The change in volume per atom and distance to the site's neighbours of 8 point defects in crystals that contain selenium were calculated with rev-vdW-DF2, using VASP, and are collected in the table.

| crystal | crystal structure | defect | change in volume (%) | mean distance to neighbours (Å) |
|---|---|---|---|---|
| Zr2Te3Se | P3m1 | 16.7% I, −0.5% biaxial strain in the (0001) plane | 1.46 | 2.9855 |
| TaMo3Se8 | P-6m2 | 3.12% Bi | 0.80 | 2.8992 |
| WMoTe2Se2 | P3m1 | 25% Sb | -1.18 | 2.8653 |
| Pt3TeSe4S | Cm | Br-doped, cell of 27 atoms | 1.24 | 2.7050 |
| Hf2SeS3 | P3m1 | Cl-doped, cell of 24 atoms | -0.16 | 2.6607 |
| NbSe2 | P-6m2 | As-doped, cell of 36 atoms | -0.31 | 2.5906 |
| MoTeSe | Cm | 25% As | -3.71 | 2.5217 |
| TaPtSe4 | P-3m1 | P-doped, cell of 24 atoms | -2.40 | 2.3715 |

Of all the entries, Zr2Te3Se with 16.7% I has the largest change in volume per atom, at 1.46 %. The smallest is that of MoTeSe with 25% As, at -3.71 %. There is a general tendency for the change in volume per atom to increase with the distance to the site's neighbours. The tendency does not hold for WMoTe2Se2 with 25% Sb and Cl-doped Hf2SeS3. Although WMoTe2Se2 with 25% Sb has the larger distance to the site's neighbours of the two (2.8653 Å, 2.6607 Å), its change in volume per atom of -1.18 % is smaller than the -0.16 % of Cl-doped Hf2SeS3.